For 10 crystals that contain palladium, the table gives the net spin moment per atom, degree of spin polarisation near the Fermi level and Fermi velocity as calculated with r2SCAN in Quantum ESPRESSO. A relaxation with PBEsol provides the crystal structures for these calculations.

```
crystal,structure,net moment per atom (μB),degree of spin polarisation (%),mean Fermi velocity (×10⁵ m/s)
NiPd,P-3m1,0.5,79.7,2.319
Ni2PdPt,Pmm2,0.6,79.4,2.581
Ni2Pd,CdI2 type,0.6,78.7,2.942
CoPd,P4/mmm,1.2,68.7,4.086
FeCoNiPd,Pmmm,1.5,51.3,4.202
MnCoNiPd,Pmm2,1.7,50.6,4.298
MnCoPdPt,Pmmm,1.6,50.3,4.351
MnFeNiPd,P4mm,2.0,56.2,4.392
FePdPt2,Pmmm,1.1,32.2,4.885
BaMnPd2,P4/mmm,1.2,19.4,4.972
```

As a rule, where the Fermi velocity is higher, the degree of spin polarisation near the Fermi level is lower. One departure is seen for MnFeNiPd, whose Fermi velocity of 4.392 ×10⁵ m/s is higher than the 4.298 ×10⁵ m/s of MnCoNiPd, while its degree of spin polarisation near the Fermi level of 56.2 % is higher than the 50.6 % of MnCoNiPd. The Fermi velocity ranges from 2.319 ×10⁵ m/s for NiPd to 4.972 ×10⁵ m/s for BaMnPd2. On average, the Fermi velocity comes to 3.456 ×10⁵ m/s for the 6 crystals that contain nickel and to 4.574 ×10⁵ m/s for the rest.